## Calculated Poisson's ratio, minimum optical phonon frequency and lattice thermal conductivity at 300 K for crystals of three elements

The table below lists the Poisson's ratio, minimum optical phonon frequency and lattice thermal conductivity at 300 K of 6 crystals of three elements, all calculated with PET-OMAD-S in UPET.

| crystal | Poisson's ratio | min. optical phonon at Γ (cm⁻¹) | lattice thermal conductivity at 300 K (W/(m K)) |
|---|---|---|---|
| ZnCdSe2 (P3m1) | 0.34 | 41 | 4.16 |
| Rb2PtC2 (P-3m1) | 0.31 | 35 | 5.72 |
| Ga2In5Sb7 (R3m) | 0.28 | 21 | 7.70 |
| YTlSe2 (R-3m) | 0.27 | 44 | 1.24 |
| AlGa4Sb5 (I-4m2) | 0.27 | 44 | 22.76 |
| B2PN (Pmn2_1) | 0.18 | 231 | 88.19 |

The Poisson's ratios range from 0.18 for B2PN to 0.34 for ZnCdSe2. The minimum optical phonon frequencies and Poisson's ratios broadly run against each other: where the minimum optical phonon frequency is higher, the Poisson's ratio is mostly lower. A case that does not fit is the comparison of ZnCdSe2 (minimum optical phonon frequency 41 cm⁻¹, Poisson's ratio 0.34) with Ga2In5Sb7 (minimum optical phonon frequency 21 cm⁻¹, Poisson's ratio 0.28), where the higher minimum optical phonon frequency is accompanied by a higher Poisson's ratio.